I run r2SCAN calculations in VASP 6.6.1 for 15 films with (100) faces that contain ruthenium, and the table shows the resulting mean nearest-neighbour distance and density of states near the Fermi level.

| crystal | crystal structure | film | mean nearest-neighbour distance (Å) | DOS within 0.2 eV of the Fermi level (states/eV per atom) |
|---|---|---|---|---|
| RuMo(100) | C2 | 14.0 Å | 2.570 | 1.0 |
| RuRe3(100) | Imm2 | 6.8 Å | 2.570 | 0.6 |
| IrRu3(100) | Imm2 | 6.8 Å | 2.568 | 1.2 |
| PtRu(100) | Pmn2_1 | 6.8 Å | 2.567 | 1.4 |
| Al6CuRu2(100) | C2/m | 4.2 Å | 2.560 | 0.4 |
| Al3Cu3Ru4(100) | C2/m | 21.8 Å | 2.507 | 0.7 |
| Al4CuRu(100) | I422 | 8.9 Å | 2.507 | 0.5 |
| GaRu3(100) | I4/mmm | 3.7 Å | 2.492 | 0.8 |
| Al3Ni2Ru(100) | Cmmm | 4.0 Å | 2.481 | 0.7 |
| NiRuMo(100) | C2/m | 9.3 Å | 2.472 | 0.9 |
| YRu2Si2(100) | I4/mmm | 4.1 Å | 2.449 | 0.9 |
| NiRuSiGe(100) | P2_1 | 4.6 Å | 2.332 | 0.6 |
| IrRuO4(100) | P-42_1m | 6.7 Å | 1.927 | 0.8 |
| TiRuO4(100) | P-42_1m | 7.0 Å | 1.865 | 0.7 |
| RuC2(100) | Pmmn | 3.8 Å | 1.597 | 0.8 |

PtRu(100) has the highest density of states near the Fermi level in the table, 1.4 states/eV per atom, and Al6CuRu2(100) the lowest, 0.4 states/eV per atom. The density of states near the Fermi level tells you little about the mean nearest-neighbour distance here. The two show no clear link in this table. The crystals that contain copper (3 of them) have a mean density of states near the Fermi level of 0.5 states/eV per atom, the others one of 0.9 states/eV per atom.